The volume per atom and lattice parameter c of crystals of space group I-4m2 that contain arsenic, as calculated

Below are the volume per atom and lattice parameter c of 13 crystals of space group I-4m2 that contain arsenic, all calculated with LDA in Quantum ESPRESSO.

```
crystal    volume per atom (Å³)  c (Å)
In3As2P                   26.47  17.84
GaIn2As3                  25.56  17.72
In3AsP2                   25.55  17.66
AlIn2As2P                 24.70  17.45
Ga3SbAs2                  23.90  17.22
Al3As2P                   21.57  16.67
In2BAs2P                  21.29  17.33
Ga3As2P                   21.19  16.57
Ga3AsP2                   20.34  16.37
Al2BAs3                   19.19  16.48
Al2InAsN2                 15.21  15.21
Al2GaAsN2                 13.79  14.54
B3AsP2                    11.99  13.74
```

The largest lattice parameter c belongs to In3As2P (17.84 Å), while B3AsP2 has the smallest (13.74 Å). There is a tendency for a larger volume per atom to come with a larger lattice parameter c.

Against this, Ga3SbAs2 has a larger volume per atom than In2BAs2P (23.90 Å³ against 21.29 Å³), while its lattice parameter c is smaller: 17.22 Å against 17.33 Å. With one element moving down its group, as in Al3As2P 16.67 Å, Ga3As2P 16.57 Å, In3As2P 17.84 Å, the lattice parameter c changes direction along the way. The 6 crystals that contain indium have a mean lattice parameter c of 17.20 Å, and the others one of 15.94 Å. Keep in mind that some of these crystals exist only on paper, and the calculations say nothing about whether each one can be made.